This table holds calculated values for 9 crystals of space group C2/m. It gives their electronic permittivity and minimum direct gap. r2SCAN+D3(BJ)-ATM in the unnamed code was used. Before these calculations, the structures were relaxed with r2SCAN.

| crystal | electronic relative permittivity | minimum direct gap (eV) |
|---|---|---|
| Mg2SiGeO6 | 3.4 | 4.577 |
| Sc2Ge2O7 | 3.6 | 5.169 |
| Mg2GeSnO6 | 3.7 | 3.202 |
| Ga2O3 | 3.8 | 3.053 |
| NbAlO4 | 3.9 | 4.271 |
| YNbO4 | 4.0 | 4.363 |
| LaNbO4 | 4.1 | 4.071 |
| Mg2TiGeO6 | 4.4 | 2.852 |
| Sc2S3 | 7.2 | 1.657 |

- The electronic permittivity ranges from 3.4 for Mg2SiGeO6 to 7.2 for Sc2S3.
- The minimum direct gap and the electronic permittivity tend to move in opposite directions. A larger minimum direct gap mostly goes with a lower electronic permittivity.
- Compare YNbO4 and Mg2GeSnO6. YNbO4 has a larger minimum direct gap, 4.363 eV against 3.202 eV. Yet its electronic permittivity is higher, 4.0 against 3.7.
- The trend likewise fails for LaNbO4 and Ga2O3. With 4.071 eV, LaNbO4 has a larger minimum direct gap than Ga2O3 at 3.053 eV. But LaNbO4 has a higher electronic permittivity: 4.1 against 3.8.